The table below gives the ionisation energy and electron affinity of 16 films with (010) faces that contain oxygen, calculated with PBE0@PBE in GPAW. The structures used here had already been relaxed with another method, PBEsol.

| crystal | crystal structure | film | ionisation energy (eV) | electron affinity (eV) |
|---|---|---|---|---|
| AlHO2(010) | Pnma | 5.7 Å | 8.97 | 2.0 |
| MgZn2O3(010) | Imm2 | 19.4 Å | 8.08 | 4.1 |
| LaYO3(010) | P2_1/m | 5.6 Å | 5.39 | 0.8 |
| SiGeN2O(010) | Cc | 11.3 Å | 7.90 | 3.2 |
| LaTaO4(010) | C2/c | 17.1 Å | 8.49 | 2.0 |
| HfSnO4(010) | P2_1/m | 6.9 Å | 8.56 | 3.3 |
| MgSnO2(010) | P2_1/m | 7.0 Å | 5.69 | 2.2 |
| ZrO2(010) | Pnma | 5.1 Å | 7.31 | 1.3 |
| ZrHfO4(010) | Pmmn | 8.9 Å | 6.64 | 1.0 |
| Nb2O5(010) | Pmmn | 12.9 Å | 7.36 | 3.5 |
| Ba2LaSbO6(010) | C2/m | 9.1 Å | 6.69 | 2.4 |
| HfSiO4(010) | Cmmm | 13.0 Å | 8.93 | 4.8 |
| Sr2ZnWO6(010) | P2_1/c | 5.6 Å | 6.89 | 1.5 |
| Ta2O5(010) | Cmmm | 19.5 Å | 7.21 | 3.8 |
| SiGeO4(010) | Cmmm | 12.3 Å | 9.54 | 4.5 |
| SnSiO4(010) | Cmmm | 6.4 Å | 9.26 | 5.2 |

In most cases, going to a crystal with a larger electron affinity also brings a higher ionisation energy. Ta2O5(010) and AlHO2(010) run against this: Ta2O5(010) has the larger electron affinity (3.8 eV against 2.0 eV), yet its ionisation energy is lower (7.21 eV against 8.97 eV). If we split the table, the 4 crystals that contain silicon average 4.4 eV in electron affinity, and the rest average 2.3 eV.